Computed volume per atom and density of crystals of space group I4/mmm

Using Quantum ESPRESSO 7.5 and vdW-DF3-opt1, we determined the volume per atom and density of 13 crystals of space group I4/mmm. The table summarizes these results. Values of the mean atomic mass were taken from the formula of each crystal rather than from the calculations.

```
crystal,mean atomic mass (u),volume per atom (Å³),density (g/cm³)
Pt,195.1,15.38,21.1
Ir,192.2,14.67,21.8
VW2,139.5,14.77,15.7
Ta2V,137.6,16.16,14.1
NiAuSn,124.8,17.20,12.0
WGe2,109.7,14.93,12.2
Rh,102.9,14.05,12.2
InNiSn,97.4,19.22,8.4
NiAgSn,95.1,17.18,9.2
NiPdSn,94.6,15.94,9.9
WSi2,80.0,13.61,9.8
V3Ni2,54.0,11.77,7.6
Ca2SiO4,24.6,10.57,3.9
```

The density tended to rise with the mean atomic mass. Against this tendency, the mean atomic mass of InNiSn (97.4 u) exceeded that of NiPdSn (94.6 u), while the density of InNiSn, at 8.4 g/cm³, was lower than that of NiPdSn, at 9.9 g/cm³.

Despite heavier atoms, InNiSn was less dense than NiPdSn. This was explained by the larger volume per atom of InNiSn, 19.22 Å³ compared with 15.94 Å³, as density is mean atomic mass over volume per atom. The highest density in the table was found for Ir, at 21.8 g/cm³, and the lowest for Ca2SiO4, at 3.9 g/cm³. The mean density was 9.4 g/cm³ among the 5 crystals that contain nickel and 13.8 g/cm³ among the others.